I calculated the density and volume per atom of 17 crystals that contain titanium with PET-OMAD-S, using UPET, and the values are collected in the table below. The mean atomic mass is not something I calculated. It follows directly from the formula.

| crystal | density (g/cm³) | mean atomic mass (u) | volume per atom (Å³) |
|---|---|---|---|
| TiO2 (P4_2/nmc) | 4.59 | 27 | 9.6 |
| TiMo5N6 (C2/m) | 8.70 | 51 | 9.7 |
| TiMoCN (P4/mmm) | 7.19 | 42 | 9.8 |
| ZrTiMo4N6 (P-3m1) | 8.35 | 51 | 10.1 |
| Hf3TiO8 (P-43m) | 9.35 | 59 | 10.5 |
| ZrHf3Ti2N6 (C2/m) | 10.32 | 67 | 10.8 |
| Zr2TiN3 (P-3m1) | 6.88 | 45 | 11.0 |
| BaSrZrTiO6 (F-43m) | 5.79 | 46 | 13.2 |
| Ti3Ta2Nb3C4 (P3m1) | 8.61 | 69 | 13.4 |
| TiNb3Al2C2 (P-3m1) | 5.94 | 51 | 14.1 |
| Ti4CdSnC2 (P-6m2) | 6.37 | 56 | 14.5 |
| Ti2Pd (I4/mmm) | 7.20 | 67 | 15.5 |
| Ti3TaAl8 (Cm) | 4.80 | 45 | 15.6 |
| Hf3TiAl2C2 (P-3m1) | 8.78 | 83 | 15.6 |
| HfTi2 (P-6m2) | 8.38 | 91 | 18.1 |
| MgTiAu2Ge2 (R3m) | 8.99 | 102 | 18.8 |
| TiPbS3 (P4mm) | 5.20 | 70 | 22.4 |

There is a loose tendency for crystals with a larger volume per atom to have a higher mean atomic mass too. I'd point out Ti3TaAl8 and ZrHf3Ti2N6 as a counterexample. Ti3TaAl8 has a volume per atom of 15.6 Å³ and ZrHf3Ti2N6 one of 10.8 Å³, while their mean atomic masses are 45 u and 67 u, so the mean atomic mass of Ti3TaAl8 is lower. Split by whether they contain nitrogen, the crystals give mean volumes per atom of 10.3 Å³ (those 5) and 15.1 Å³ (the rest). I get the largest volume per atom for TiPbS3 (22.4 Å³) and the smallest volume per atom for TiO2 (9.6 Å³).